Point defects in crystals that contain fluorine: calculated distance to the site's neighbours and change in volume per atom

For 11 point defects in crystals that contain fluorine, we calculated the distance to the site's neighbours and change in volume per atom using PBE as implemented in VASP 6.6.1, and the results are collected here.

| crystal | crystal structure | defect | mean distance to neighbours (Å) | change in volume (%) |
|---|---|---|---|---|
| ZnF2 | rutile | Al-doped, cell of 24 atoms | 1.86 | 0.38 |
| KNiF3 | cubic perovskite | 4.17% O | 1.89 | -0.56 |
| Li6ClF5 | P2/m | O-doped, cell of 24 atoms | 1.98 | -2.36 |
| Li2AgF4 | C2/c | 25% Mg | 2.00 | 5.09 |
| Mg3ZnF8 | Pmmm | Ag-doped, cell of 36 atoms | 2.21 | 2.72 |
| LuF3 | P-3m1 | Zr-doped, +1.2% biaxial strain in the (0001) plane, cell of 36 atoms | 2.26 | 0.07 |
| Na3Ag2F5 | Immm | 10% O | 2.33 | -1.77 |
| CdPbF4 | R-3m | 25% Ga | 2.34 | 0.47 |
| LiAgF2 | P3m1 | Pb-doped, cell of 36 atoms | 2.39 | 3.93 |
| CsKF2 | P4/mmm | Tl-doped, cell of 32 atoms | 2.81 | -1.74 |
| CsCdF3 | R-3m | Ca-doped, +3% biaxial strain in the (111) plane, cell of 40 atoms | 3.00 | -1.57 |

The change in volume per atom is largest for Li2AgF4 with 25% Mg (5.09 %) and smallest for O-doped Li6ClF5 (-2.36 %). We find no clear connection between the distance to the site's neighbours and the change in volume per atom in this set. A similar distance to the site's neighbours does not mean a similar change in volume per atom: O-doped Li6ClF5 and Li2AgF4 with 25% Mg have 1.98 Å and 2.00 Å, but -2.36 % and 5.09 %.